### A look at volumes per atom in crystals that contain yttrium

Using UPET and PET-OMAD-S, we calculated the volumes per atom for 10 crystals that contain yttrium, and the table shows the results. Mean atomic masses need no calculations of this kind, since the formula fixes them.

| crystal | structure | mean atomic mass (u) | volume per atom (Å³) |
|---|---|---|---|
| YPt5 | P6/mmm | 177 | 17.7 |
| LaYSn6 | Fm-3m | 118 | 25.9 |
| Y2ZnHg | Heusler | 111 | 23.3 |
| Y2AsP | P4/mmm | 71 | 22.9 |
| LaYN2 | P-1 | 64 | 16.3 |
| Y3In5N8 | Cmm2 | 60 | 13.2 |
| LuYMg6 | P4/mmm | 51 | 24.3 |
| KYSn2O6 | P4/mmm | 46 | 13.0 |
| Y2Sc5N7 | C2/m | 36 | 12.1 |
| Y2C3N6 | C2/m | 27 | 12.5 |

No crystal in the table exceeds the volume per atom of LaYSn6, at 25.9 Å³, and none falls below that of Y2Sc5N7, at 12.1 Å³. There is a clear tendency here for a larger volume per atom to come with a higher mean atomic mass. Compare LuYMg6 with YPt5. LuYMg6 has a larger volume per atom, 24.3 Å³ against 17.7 Å³, and still its mean atomic mass, at 51 u, is lower than that of YPt5, at 177 u.